Computed band gap and maximum atomic spin moment for a set of crystals that contain vanadium

Listed below are 9 crystals that contain vanadium together with their band gap and maximum atomic spin moment, as calculated with LDA+U in GPAW. Before these calculations, all structures were relaxed with PBEsol. The mean atomic mass is not a result of the calculations. It follows directly from the chemical formula.

\begin{tabular}{lrrrr}
\hline
crystal & structure & mean atomic mass (u) & band gap (eV) & max. spin moment of an atom (μB) \\
\hline
V2MoSe6 & P4\_2/mnm & 75 & 0.0 & 1.566 \\
VTeF2 & P4/mmm & 54 & 0.0 & 1.860 \\
V2TeO2 & I4\_1md & 52 & 0.0 & 1.877 \\
TiV2WO8 & Pm & 38 & 0.0 & 1.713 \\
VWO4 & Immm & 50 & 0.2 & 1.711 \\
TaVO4 & Cmmm & 49 & 0.9 & 1.792 \\
TiVO4 & Pnc2 & 27 & 0.9 & 0.993 \\
HfTi2VO8 & Cmmm & 38 & 1.1 & 0.962 \\
VSiN2F2 & Pm & 24 & 1.4 & 1.021 \\
\hline
\end{tabular}

Of the crystals in the table, V2TeO2 has the largest maximum atomic spin moment, at 1.877 μB, and HfTi2VO8 the smallest, at 0.962 μB. As a rule, crystals with a larger band gap tend to have a smaller maximum atomic spin moment, though the tendency is not strict. Compare TaVO4 with V2MoSe6. Although TaVO4 has the larger band gap (0.9 eV versus 0.0 eV), its maximum atomic spin moment of 1.792 μB is larger than that of V2MoSe6, which is 1.566 μB. Averaged over the 3 crystals that contain titanium, the maximum atomic spin moment is 1.223 μB, compared with 1.638 μB for the remaining ones.